This table gives 17 crystals of three elements with their maximum instantaneous d-shell moment, quasiparticle mass enhancement and maximum lasting d-shell moment, calculated in w2dynamics with PBEsol+DMFT. Structures were relaxed beforehand with r2SCAN. The DMFT results are for the paramagnetic state at 600 K.

```
crystal   structure  max. instantaneous moment of a d shell (μB)  mass enhancement  max. lasting moment of a d shell (μB)
ZrPdSi        P-62m                                         0.79             1.009                                   0.01
ZnCuS2         P3m1                                         0.33             1.002                                   0.01
InNi3Sn2     P6/mmm                                         0.96             1.228                                   0.04
Ni5SiAs      P4/mmm                                         1.00             1.331                                   0.06
ScTiN2         R-3m                                         1.38             1.131                                   0.09
TaNbW2         Pmmm                                         1.71             1.027                                   0.09
In3Ru2Pb       Fmmm                                         1.46             1.125                                   0.11
Ti3Al2Mo      P-3m1                                         1.68             1.177                                   0.12
TiTa2N3        Amm2                                         1.43             1.113                                   0.16
Sr2Ti2O5     P4/mmm                                         1.31             1.308                                   0.18
VSiC2           R3m                                         1.70             1.196                                   0.20
VW2N3           R32                                         1.73             1.176                                   0.24
Zn2Ni5Cu     I4/mmm                                         1.00             1.883                                   0.28
TiNbCo4      P4_122                                         1.77             1.457                                   0.30
V3CN2          Immm                                         1.76             1.398                                   0.31
La4Ni3O8     I4/mmm                                         1.06             3.321                                   0.48
VGeS4        I4_1md                                         1.84             1.782                                   0.65
```

For the 4 crystals that contain vanadium, mean maximum lasting d-shell moment is 0.35 μB. For all others it is 0.15 μB. On the whole, maximum lasting d-shell moment follows quasiparticle mass enhancement: the larger the quasiparticle mass enhancement, the larger the maximum lasting d-shell moment, with exceptions. Compare InNi3Sn2 and TiTa2N3. InNi3Sn2 has a larger quasiparticle mass enhancement (1.228 vs 1.113), but its maximum lasting d-shell moment is smaller: 0.04 μB vs 0.16 μB.